**Calculated band gaps for crystals that contain antimony**

For 10 crystals that contain antimony, we calculated the band gaps with HLE17 in VASP, and the results are gathered in the table below. All structures had first been relaxed with r2SCAN, and the calculations were then done on those structures. The mean atomic mass is not a calculated result. It follows directly from the chemical formula.

\begin{tabular}{lrr}
\hline
crystal & mean atomic mass (u) & band gap (eV) \\
\hline
AlGa2SbAs2 (P3m1) & 73.0 & 0.00 \\
Al3Sb2As4P (Imm2) & 65.5 & 0.00 \\
AlIn2SbAs2 (Cm) & 88.0 & 0.15 \\
AlInSbAs (P3m1) & 84.6 & 0.22 \\
MgSb2O6 (P-42\_1m) & 40.4 & 0.32 \\
Ga2BSbAs2 (P3m1) & 70.3 & 0.84 \\
B2SbAs (Cm) & 54.6 & 1.07 \\
Al4SbP3 (Amm2) & 40.3 & 1.42 \\
AlSbO3 (R3m) & 39.3 & 3.92 \\
ScAlSb2O6 (R3m) & 41.1 & 3.96 \\
\hline
\end{tabular}

Crystals with a larger band gap mostly have a lower mean atomic mass, although this is a tendency rather than a strict rule. An exception appears with AlInSbAs and Al3Sb2As4P. The mean atomic mass of AlInSbAs is higher (84.6 u, against 65.5 u for Al3Sb2As4P), even though AlInSbAs has the larger band gap (0.22 eV, against 0.00 eV). Averaged over the 3 crystals that contain oxygen, the band gap is 2.73 eV, compared with 0.53 eV for the remaining crystals.